## Computed minimum direct gaps for a set of crystals of space group I-4m2

For 13 crystals of space group I-4m2, the minimum direct gaps were calculated with LAK in VASP 6.6.1. The results follow. Relaxation of the structures was done separately, with PBE, before the present calculations. The mean atomic mass is not a computed result. It follows from the chemical formula.

```
crystal    minimum direct gap (eV)  mean atomic mass (u)
Cd3Te2S                      1.130                 104.1
In3Sb2P                      0.188                 103.2
Zn4BeTe5                     2.212                  90.9
Ga2In3As5                    0.450                  85.9
Cd4HgS5                      1.331                  81.1
MgCd4TeS4                    1.335                  73.0
Al2Ga3As5                    1.644                  63.8
Si2Sn                        0.751                  58.3
Al5As2P3                     2.287                  37.8
Al4GaP5                      2.442                  33.3
Al5As2N3                     0.613                  32.7
Si9Ge                        1.117                  32.5
Si9C                         0.246                  26.5
```

The minimum direct gap ranges from 0.188 eV for In3Sb2P to 2.442 eV for Al4GaP5. Knowing the mean atomic mass of a crystal in this table says little about its minimum direct gap. For the 4 entries that contain aluminium, the mean minimum direct gap comes to 1.746 eV. For the rest it is 0.973 eV.